The maximum atomic spin moments of the 12 crystals that contain oxygen in the following table are calculated values, obtained with r2SCAN as implemented in VASP. Before these calculations, all structures were relaxed with PBE+U. Unlike the other columns, the mean atomic mass is derived from the formula rather than calculated.

```
crystal      structure  mean atomic mass (u)  max. spin moment of an atom (μB)
Cr2CuSe2O10       C2/m                    32                              2.60
V6PbO15             Cm                    34                              0.86
Ca3MnInO6         C2/c                    35                              3.67
Zr3CoO4F6        Fm-3m                    36                              2.76
Zn4GaFeO7     P6_3/mmc                    38                              4.17
Y2CoGe2O8           P1                    39                              2.64
Sr2CoTeO6       P2_1/c                    46                              2.67
VReSbO6           P2_1                    51                              1.77
LaLuCr2O6       Pmc2_1                    51                              2.79
Sr3MnOs2O9        Cmcm                    56                              4.33
Ta2CoO6       P4_2/mnm                    57                              2.70
VPbSbO5            P-1                    57                              0.00
```

- Within this set, knowing the mean atomic mass of a crystal says little about its maximum atomic spin moment.
- Similar mean atomic masses, 56 u for Sr3MnOs2O9 and 57 u for VPbSbO5, go here with distinctly different maximum atomic spin moments, 4.33 μB and 0.00 μB.
- The 3 crystals that contain vanadium have a mean maximum atomic spin moment of 0.88 μB, while the remaining ones average 3.15 μB.